## Calculated density and volume per atom of crystals of space group Pm-3m that contain oxygen

This table holds calculated density and volume per atom for 9 crystals of space group Pm-3m that contain oxygen. The method was PBE, run in VASP. Unlike the other columns, the mean atomic mass is fixed by the formula. It was not calculated.

| crystal | density (g/cm³) | volume per atom (Å³) | mean atomic mass (u) |
|---|---|---|---|
| SnBi3O | 9.8 | 25.8 | 152.3 |
| MgFe3O | 3.8 | 17.9 | 41.6 |
| BaCa3O4 | 4.0 | 16.7 | 40.2 |
| Na3AlO3 | 2.9 | 11.7 | 20.6 |
| LuGe3O | 7.7 | 17.6 | 81.8 |
| K3CO | 1.7 | 28.6 | 29.1 |
| Cu3OF3 | 5.6 | 11.1 | 37.7 |
| ZnCd3O | 7.0 | 19.9 | 83.7 |
| ZnO4 | 4.7 | 9.2 | 25.9 |

The mean atomic mass tends to follow the density. It is mostly higher where the density is higher. Check Cu3OF3 and MgFe3O for yourself. Cu3OF3 has the higher density (5.6 g/cm³, against 3.8 g/cm³ for MgFe3O), yet its mean atomic mass (37.7 u) is lower than that of MgFe3O (41.6 u). MgFe3O is less dense than Cu3OF3 despite its heavier atoms. The explanation lies in the room they take. Each atom of MgFe3O occupies 17.9 Å³. Each atom of Cu3OF3 occupies 11.1 Å³. Since density is mass per atom over volume per atom, this settles it. For SnBi3O, the density is 9.8 g/cm³. No other crystal here reaches that. At the other end stands K3CO, with 1.7 g/cm³.